Computed effective electron mass, band gap, effective hole mass and formation energy of crystals of space group Cm that contain sulfur

This table lists effective electron mass, band gap, effective hole mass and formation energy for 10 crystals of space group Cm that contain sulfur. All values were calculated with r2SCAN+D3(BJ) in GPAW 26.7.0.

| crystal | electron mass (mₑ) | band gap (eV) | hole mass (mₑ) | formation energy (eV/atom) |
|---|---|---|---|---|
| W2TeSe2S | 0.5 | 0.95 | 0.90 | −0.57 |
| Ga2In2Te2SeS | 0.1 | 0.71 | 0.26 | −0.54 |
| BiSbS3 | 0.3 | 1.16 | 2.09 | −0.39 |
| W3TeSe2S3 | 0.6 | 0.89 | 0.77 | −0.71 |
| In4Te2SeS | 0.1 | 0.56 | 0.21 | −0.55 |
| Ga3InTe2SeS | 0.2 | 0.67 | 0.37 | −0.51 |
| Bi3SbTe4S2 | 0.1 | 0.55 | 0.19 | −0.29 |
| GaIn3Se3S | 0.2 | 0.94 | 0.30 | −0.68 |
| GaIn3Te2SeS | 0.1 | 0.79 | 0.24 | −0.55 |
| In6Se5S | 0.1 | 0.89 | 0.25 | −0.68 |

Where the effective electron mass is larger, the effective hole mass is usually larger too. W3TeSe2S3 and BiSbS3 are one exception to this. The effective electron mass of W3TeSe2S3 is larger (0.6 mₑ against 0.3 mₑ). Its effective hole mass is smaller (0.77 mₑ against 2.09 mₑ). The mean effective hole mass is 0.27 mₑ for the 6 crystals that contain indium. For the remaining crystals it is 0.99 mₑ. The effective hole mass ranges from 0.19 mₑ for Bi3SbTe4S2 to 2.09 mₑ for BiSbS3.